**Films that contain carbon: surface energy and mean nearest-neighbour distance**

The table below lists the surface energy and mean nearest-neighbour distance of 16 films that contain carbon. I calculate all values with PET-OMat-S in UPET 0.3.1.

```
crystal,crystal structure,film,surface energy (J/m²),mean nearest-neighbour distance (Å)
Si3Ge4Sn2C(010),Imm2,6.0 Å,0.856,2.3757
Ta2AlC(11-20),R-3m,4.6 Å,2.458,2.2622
Hf4NbC5(110),I4/mmm,9.1 Å,1.588,2.2503
HfTa2C3(001),Immm,9.6 Å,3.353,2.2023
ZrHfC(100),Pmn2_1,5.0 Å,2.344,2.1739
NbC(001),rock salt,9.0 Å,1.090,2.1661
Nb2CN(100),Imm2,9.0 Å,2.656,2.1586
TiTaAl2C4(010),C2/m,4.6 Å,2.615,2.1183
Ta2C(11-20),CdI2 type,4.6 Å,3.279,2.1135
Ta2VC3(110),I4/mmm,4.4 Å,1.413,2.1038
Cr2AlC(11-20),P6_3/mmc,7.1 Å,2.592,2.0973
WMoC(010),P2_12_12,10.5 Å,2.960,2.0877
Si2GeC(100),Pmn2_1,10.1 Å,0.966,2.0067
VAlC2(10-10),P6_3mc,14.3 Å,1.726,1.9312
Si2C(110),Imma,7.6 Å,1.136,1.8114
SiC(100),C2/m,5.0 Å,1.833,1.6938
```

I see no clear relation between the surface energy and the mean nearest-neighbour distance in this table.